# Numerical results for crystals that contain oxygen: volume per atom, electronic permittivity and birefringence

This table contains 7 crystals that contain oxygen. For each, the volume per atom, electronic permittivity and birefringence were calculated with PBEsol in VASP 6.6.1.

| crystal | structure | volume per atom (Å³) | electronic relative permittivity | birefringence, extraordinary less ordinary index |
|---|---|---|---|---|
| HfSO | P2_13 | 14.87 | 7.29 | 0.00 |
| BaSrScNbO6 | R3 | 13.38 | 5.12 | -0.01 |
| Hf2ZnCdO6 | R3 | 12.14 | 4.70 | -0.11 |
| Li8TeO3 | Pm-3m | 11.44 | 3.86 | 0.00 |
| AlGaAg2O4 | P-3m1 | 11.44 | 6.09 | -0.16 |
| NaLiO | half-Heusler | 11.43 | 3.06 | 0.00 |
| MgTiB2O6 | R-3 | 9.09 | 4.30 | -0.22 |

In the table, the volume per atom of HfSO (14.87 Å³) is the largest, and that of MgTiB2O6 (9.09 Å³) the smallest. In most cases, a larger volume per atom goes with a higher electronic permittivity. The tendency does not hold for Hf2ZnCdO6 compared with AlGaAg2O4. Although the volume per atom of Hf2ZnCdO6 is larger, at 12.14 Å³ against 11.44 Å³, its electronic permittivity of 4.70 is lower than the 6.09 of AlGaAg2O4.